## Crystals that contain indium: effective electron masses

We ran r2SCAN calculations in GPAW on 9 crystals that contain indium, and what you see in the table are the resulting effective electron masses. The mean atomic mass isn't something we calculated. It follows directly from the formula.

```
crystal,structure,electron mass (mₑ),mean atomic mass (u)
Sc3InO6,Pm,0.531,35
ScAlIn2N4,I-4m2,0.185,45
Sc2AlIn3N6,C2/m,0.227,45
YSc2In2N5,Cmmm,0.171,48
Al3InAs2P2,Amm2,0.314,51
YIn2N3,C2/c,0.156,60
ZnIn4CdS8,F-43m,0.145,64
Ga3InAs4,P3m1,0.037,78
In3As2P,Imm2,0.027,88
```

If you sort by mean atomic mass, the effective electron mass mostly goes down, so a higher mean atomic mass tends to come with a smaller effective electron mass. Against the trend, Al3InAs2P2 has a higher mean atomic mass than ScAlIn2N4, 51 u against 45 u, and an effective electron mass that is larger, 0.314 mₑ against 0.185 mₑ.